Bulk modulus and volume per atom of crystals of two elements

We report here the bulk modulus and volume per atom of 12 crystals of two elements, each calculated with PET-OMat-S in UPET.

| crystal | structure | bulk modulus (GPa) | volume per atom (Å³) |
|---|---|---|---|
| SrCa | CsCl type | 12.5 | 47.56 |
| GePb | zinc blende | 32.4 | 33.53 |
| La3Sn | Cu3Au type | 42.8 | 32.04 |
| ThIr | Cmcm | 129.1 | 23.74 |
| Al4Sn | R-3m | 58.1 | 19.19 |
| W3Mo5 | Cmm2 | 264.2 | 15.94 |
| RhW | P4/mmm | 286.5 | 14.95 |
| Ge5C3 | Cm | 106.5 | 14.83 |
| NbC | zinc blende | 193.9 | 14.37 |
| Al2Ru | I4/mmm | 167.3 | 14.01 |
| FeRu3 | P6_3/mmc | 263.0 | 12.93 |
| NiO | rock salt | 177.1 | 9.43 |

The bulk modulus ranges from 12.5 GPa for SrCa to 286.5 GPa for RhW. Crystals with a larger volume per atom tend to have a lower bulk modulus.

One departure from this trend involves W3Mo5 and Al2Ru: although the volume per atom of W3Mo5 is larger (15.94 Å³ versus 14.01 Å³), its bulk modulus, 264.2 GPa, is higher than that of Al2Ru, 167.3 GPa. Likewise, RhW shows a larger volume per atom than NiO (14.95 Å³ and 9.43 Å³, respectively) but a bulk modulus that is higher (286.5 GPa against 177.1 GPa). For RhW and Ge5C3, the volume per atom is nearly identical (14.95 Å³, 14.83 Å³), while the bulk modulus differs clearly (286.5 GPa, 106.5 GPa).